This table gives calculated values of maximum atomic spin moments for 8 crystals that contain iron. The calculations were done with PBEsol in FLEUR. The crystal structures used here had already been relaxed with PBE, which is a different method. The mean atomic mass in the table is not a result of the calculations. It follows directly from the chemical formula.

| crystal | structure | max. spin moment of an atom (μB) | mean atomic mass (u) |
|---|---|---|---|
| MgFeO2 | Pmmm | 3.37 | 28.04 |
| MnFeAgO4 | Imma | 3.47 | 40.38 |
| FeNi | CsCl type | 2.82 | 57.27 |
| FeCo3 | P-3m1 | 2.45 | 58.16 |
| FeCo2Ni2 | I4/mmm | 2.57 | 58.22 |
| FeCo6Ni7 | P4/mmm | 2.79 | 58.59 |
| Mn6FePd | Pm-3 | 1.21 | 61.49 |
| Fe3Mo | Fm-3m | 2.52 | 65.87 |

The largest maximum atomic spin moment in this table is that of MnFeAgO4, 3.47 μB, while the smallest is that of Mn6FePd, 1.21 μB. As a rule, crystals with a higher mean atomic mass have a smaller maximum atomic spin moment, though there are exceptions. Not every pair follows this. The maximum atomic spin moment of FeCo6Ni7 (2.79 μB) is larger than that of FeCo3 (2.45 μB), even though FeCo6Ni7 has a higher mean atomic mass, 58.59 u against 58.16 u.